## Results for crystals of four elements: shear modulus, elastic constant C12, volume per atom and elastic constant C13

The following table holds 12 crystals of four elements together with their shear modulus, elastic constant C12, volume per atom and elastic constant C13, all calculated by me with PET-OMAD-S in UPET.

```
crystal              shear modulus (GPa)  C12 (GPa)  volume per atom (Å³)  C13 (GPa)
ZrVWC2 (R3m)                       107.8      113.2                 11.95        154
Ta3GeSnC3 (R3m)                     45.4      105.1                 15.98        132
Al2InB3N6 (P3m1)                   108.1      177.6                  8.86        105
MgHgPtSi (P6_3mc)                   42.7      111.4                 17.49         62
AlGa2As2P (I-4m2)                   37.2       27.6                 21.88         52
BeHg3SeS3 (R3m)                     14.7       45.3                 23.07         48
LiIn2CuS4 (I-4)                     19.9       44.8                 21.47         47
Mg3Cd4Se5S2 (R3m)                   14.1       41.6                 26.26         36
Zn3Be2Te3Se2 (R3m)                  28.6       36.9                 23.43         33
Li2PbAsN (P4/mmm)                   27.1       57.6                 15.99         26
ZnPb3Se2S2 (I4/mmm)                 22.1       16.0                 24.95         23
BaSrHgSb2 (P3m1)                    15.2       32.2                 34.31         19
```

The shear modulus ranges from 14.1 GPa for Mg3Cd4Se5S2 up to 108.1 GPa for Al2InB3N6. The volume per atom and the shear modulus tend to move in opposite directions: where the volume per atom is larger, the shear modulus is mostly lower. The tendency does not hold for Zn3Be2Te3Se2 and LiIn2CuS4: although the volume per atom of Zn3Be2Te3Se2 (23.43 Å³) is larger than that of LiIn2CuS4 (21.47 Å³), the shear modulus of Zn3Be2Te3Se2 (28.6 GPa) is higher than that of LiIn2CuS4 (19.9 GPa). Likewise, AlGa2As2P has a larger volume per atom than Li2PbAsN (21.88 Å³ against 15.99 Å³), but I find its shear modulus to be higher: 37.2 GPa against 27.1 GPa. Averaged over the 4 crystals that contain sulfur, the shear modulus is 17.7 GPa. The remaining crystals average 51.5 GPa.